Each row holds one of 6 crystals of space group P6_3mc that contain tellurium, together with its elastic constant C11 and band gap. The values come from PBEsol calculations run in the unnamed plane-wave code. With PBEsol, calculated band gaps usually come out smaller than measured values.

```
crystal   C11 (GPa)  band gap (eV)
LaTeF            82           1.45
Zn2CdTe3         72           0.85
Zn3HgTe4         76           0.66
Zn3PbTe4         48           0.30
Zn2HgTe3         72           0.26
HgZnTe2          67           0.00
```

Of all entries, LaTeF has the highest elastic constant C11 (82 GPa) and Zn3PbTe4 the lowest (48 GPa). On the whole, elastic constant C11 follows band gap: where the band gap is larger, the elastic constant C11 tends to be higher. For Zn2CdTe3 and Zn3HgTe4 the tendency is reversed: band gap 0.85 eV against 0.66 eV, elastic constant C11 72 GPa against 76 GPa, so Zn2CdTe3 has the larger band gap but the lower elastic constant C11.